**Crystals that contain titanium and their volume per atom and density**

For 12 crystals that contain titanium I have computed the volume per atom and density with PET-OMat-S, using UPET 0.3.1. The results are collected in the table below.

| crystal | structure | volume per atom (Å³) | density (g/cm³) |
|---|---|---|---|
| ZrHf2TiO8 | R3m | 10.596 | 8.1 |
| Ti2Nb3N5 | P-6m2 | 10.638 | 6.9 |
| Zr3TiN4 | P4/mmm | 11.613 | 6.7 |
| TiCo4Mo | Pmma | 12.102 | 8.7 |
| Ti4C3 | R-3m | 12.771 | 4.2 |
| ZrTi7N4 | Cm | 12.938 | 5.2 |
| Ti2Fe4PbC | R-3m | 12.970 | 8.6 |
| PbTiO3 | P4mm | 14.045 | 7.2 |
| TiCu | CsCl type | 14.551 | 6.4 |
| TiMnGa2 | Cmmm | 14.885 | 6.8 |
| TiMo2 | I4/mmm | 15.843 | 8.4 |
| TiW | Imma | 16.370 | 11.8 |

The highest density in the table belongs to TiW and the lowest to Ti4C3. I have looked for a pattern linking density and volume per atom in these data and found none that is clear. The density of a crystal is its mean atomic mass divided by its volume per atom. With the mass in u and the volume in Å³, multiplying the quotient by 1.6605 gives the density in g/cm³. I find Zr3TiN4 and TiMnGa2 almost equal in density (6.7 g/cm³ and 6.8 g/cm³), yet far apart in volume per atom (11.613 Å³ and 14.885 Å³).